The 16 films with (110) faces that contain oxygen considered here were each calculated with MACE-MPA-0, using MACE 0.3.16, and their mean nearest-neighbour distance and surface energy are collected in the table.

| crystal | crystal structure | film | mean nearest-neighbour distance (Å) | surface energy (J/m²) |
|---|---|---|---|---|
| BaSrO2(110) | P4/mmm | 5.4 Å | 2.496 | 0.31 |
| GdO(110) | zinc blende | 7.6 Å | 2.235 | 0.57 |
| Mg2SO(110) | P4/mmm | 14.6 Å | 2.197 | -0.25 |
| Ba2FeBiO6(110) | Fm-3m | 8.7 Å | 2.146 | 1.22 |
| Mg3ZnO4(110) | P4/mmm | 6.4 Å | 2.123 | 0.75 |
| Mg2ZnCdO4(110) | P4mm | 8.9 Å | 2.093 | 0.54 |
| LiInO(110) | P4/mmm | 8.6 Å | 2.088 | 0.57 |
| MgO(110) | rock salt | 10.4 Å | 2.070 | 1.99 |
| Ta2O5(110) | Cmmm | 11.0 Å | 1.916 | 0.59 |
| CuPtO2(110) | Pmna | 4.9 Å | 1.902 | 1.09 |
| NbGaO4(110) | C2/m | 7.2 Å | 1.859 | 0.50 |
| TiRuO4(110) | I4_1md | 4.6 Å | 1.858 | 0.91 |
| Cd2As2O7(110) | C2/m | 16.7 Å | 1.817 | 0.35 |
| SnSiO4(110) | I4_1/amd | 9.3 Å | 1.731 | 0.96 |
| Mg2P2O7(110) | C2/m | 15.0 Å | 1.631 | 0.47 |
| CaSO4(110) | F-43m | 6.0 Å | 1.614 | 0.18 |

Within this set, the mean nearest-neighbour distance offers no reliable guide to the surface energy. The surface energy ranges from -0.25 J/m² for Mg2SO(110) to 1.99 J/m² for MgO(110).